This table holds calculated density and degree of spin polarisation near the Fermi level for 8 crystals of four elements. The method was PBEsol, run in VASP 6.6.1.

```
crystal             density (g/cm³)  degree of spin polarisation (%)
Ba2FeMoO6 (Fm-3m)              6.67                            100.0
Sr2CuWO6 (Fm-3m)               7.00                             90.6
KLaCo2O6 (P4/mmm)              6.04                             72.8
KNdMgHg (F-43m)                5.54                             60.6
InCo3Au3Sn (Pmm2)             12.34                             53.2
Mn2Cu2PbAs (P4mm)              9.01                             30.8
BaFe2PbO6 (P4/mmm)             7.98                             13.0
V6Zn2SeC (P4/mmm)              5.93                             12.4
```

The density ranges from 5.54 g/cm³ for KNdMgHg to 12.34 g/cm³ for InCo3Au3Sn. Sorting by degree of spin polarisation near the Fermi level does not sort by density. In this set they seem unrelated.

A calculation cannot show that a crystal can be made. Some of those listed exist only on paper.